Calculations with r2SCAN in GPAW 26.7.0 gave the minimum direct gap, lattice parameter a and density shown here for 9 crystals of space group I4/mcm that contain sulfur.

```
crystal  minimum direct gap (eV)   a (Å)  density (g/cm³)
MgPbS2                     0.298  7.2489             5.60
CdPbS2                     0.317  7.2708             7.03
InS                        0.386  7.8505             4.80
HgPbS2                     0.427  7.2681             8.49
AlGaS2                     0.517  7.5287             3.19
PbS2                       1.009  6.1484             6.32
InTlS2                     1.177  7.8790             6.13
TlS                        1.261  7.8584             7.39
NaGaS2                     3.160  7.2558             3.23
```

Sorting the entries by lattice parameter a does not bring the minimum direct gap into any clear order. For the 4 entries that contain lead, the mean lattice parameter a is 6.9840 Å, compared with 7.6745 Å for all other entries. PbS2 has the smallest lattice parameter a in the table, at 6.1484 Å. The largest lattice parameter a, 7.8790 Å, is found for InTlS2.